# Table of density, volume per atom and minimum direct gap for crystals of space group Pmmm

The table lists the density, volume per atom and minimum direct gap of 11 crystals of space group Pmmm, calculated with PBE in CP2K.

| crystal | density (g/cm³) | volume per atom (Å³) | minimum direct gap (eV) |
|---|---|---|---|
| TiSi2SnO8 | 4.88 | 9.940 | 1.26 |
| HfSi2SnO8 | 6.34 | 10.500 | 1.66 |
| HfTi2SiO8 | 5.61 | 10.606 | 1.25 |
| HfTiO4 | 6.90 | 11.653 | 1.82 |
| W3TeO12 | 6.49 | 13.936 | 1.23 |
| BaZrHfPbO6 | 7.97 | 14.792 | 3.60 |
| Pb2SeS | 7.55 | 28.898 | 0.30 |
| CsGeI2Cl | 4.16 | 39.521 | 1.99 |
| CsSnI2Cl | 4.04 | 44.486 | 1.83 |
| CsPbI2Cl | 4.57 | 45.743 | 2.43 |
| Cs2Sn2I3Br3 | 4.01 | 46.504 | 0.48 |

The minimum direct gap and the volume per atom do not appear to be related in any consistent way here.